We report the maximum shift of a host atom and density of states near the Fermi level of 12 point defects in crystals that contain barium, calculated at the PBEsol level with VASP.

```json
[
  {"crystal": "BaLaMg4", "crystal structure": "F-43m", "defect": "La interstitial, cell of 25 atoms", "max. shift of a host atom (Å)": 1.3, "DOS within 0.4 eV of the Fermi level (states/eV per atom)": 0.862},
  {"crystal": "BaLaAl2Si2", "crystal structure": "P6/mmm", "defect": "Ba-on-La antisite, cell of 36 atoms", "max. shift of a host atom (Å)": 0.1, "DOS within 0.4 eV of the Fermi level (states/eV per atom)": 0.546},
  {"crystal": "BaSn3", "crystal structure": "P6_3/mmc", "defect": "Ba vacancy, cell of 23 atoms", "max. shift of a host atom (Å)": 0.1, "DOS within 0.4 eV of the Fermi level (states/eV per atom)": 0.492},
  {"crystal": "BaIn2SiGe", "crystal structure": "I4mm", "defect": "Ge vacancy, cell of 24 atoms", "max. shift of a host atom (Å)": 0.2, "DOS within 0.4 eV of the Fermi level (states/eV per atom)": 0.417},
  {"crystal": "BaAl9Fe2", "crystal structure": "P6/mmm", "defect": "Ba interstitial, cell of 25 atoms", "max. shift of a host atom (Å)": 1.3, "DOS within 0.4 eV of the Fermi level (states/eV per atom)": 0.413},
  {"crystal": "BaPtP", "crystal structure": "P2_13", "defect": "O interstitial, cell of 25 atoms", "max. shift of a host atom (Å)": 0.1, "DOS within 0.4 eV of the Fermi level (states/eV per atom)": 0.374},
  {"crystal": "BaPd2", "crystal structure": "cubic Laves", "defect": "Ba vacancy, cell of 23 atoms", "max. shift of a host atom (Å)": 0.4, "DOS within 0.4 eV of the Fermi level (states/eV per atom)": 0.327},
  {"crystal": "BaPtSi3", "crystal structure": "I4mm", "defect": "Si-on-Pt antisite, cell of 25 atoms", "max. shift of a host atom (Å)": 0.2, "DOS within 0.4 eV of the Fermi level (states/eV per atom)": 0.281},
  {"crystal": "Ba2AuPtAs2", "crystal structure": "P-6m2", "defect": "Au-on-Pt antisite, cell of 24 atoms", "max. shift of a host atom (Å)": 0.1, "DOS within 0.4 eV of the Fermi level (states/eV per atom)": 0.266},
  {"crystal": "Ba2CuO3", "crystal structure": "Immm", "defect": "Ba vacancy, cell of 29 atoms", "max. shift of a host atom (Å)": 0.2, "DOS within 0.4 eV of the Fermi level (states/eV per atom)": 0.239},
  {"crystal": "Ba2TiTaO6", "crystal structure": "P4/mmm", "defect": "H interstitial, cell of 31 atoms", "max. shift of a host atom (Å)": 0.5, "DOS within 0.4 eV of the Fermi level (states/eV per atom)": 0.173},
  {"crystal": "Ba2HfNbO6", "crystal structure": "P4/mmm", "defect": "O interstitial, cell of 31 atoms", "max. shift of a host atom (Å)": 1.1, "DOS within 0.4 eV of the Fermi level (states/eV per atom)": 0.064}
]
```

- With 0.862 states/eV per atom, the density of states near the Fermi level of the La interstitial in BaLaMg4 is the highest in the set. At the other end, the O interstitial in Ba2HfNbO6 has 0.064 states/eV per atom.
- Within this table, density of states near the Fermi level gives little indication of maximum shift of a host atom.
- Crystals that contain oxygen (3 in total) have a mean density of states near the Fermi level of 0.159 states/eV per atom, against 0.442 states/eV per atom for the others.
- The density of states near the Fermi level barely separates the Ge vacancy in BaIn2SiGe (0.417 states/eV per atom) from the Ba interstitial in BaAl9Fe2 (0.413 states/eV per atom), whereas the maximum shift of a host atom does (0.2 Å versus 1.3 Å).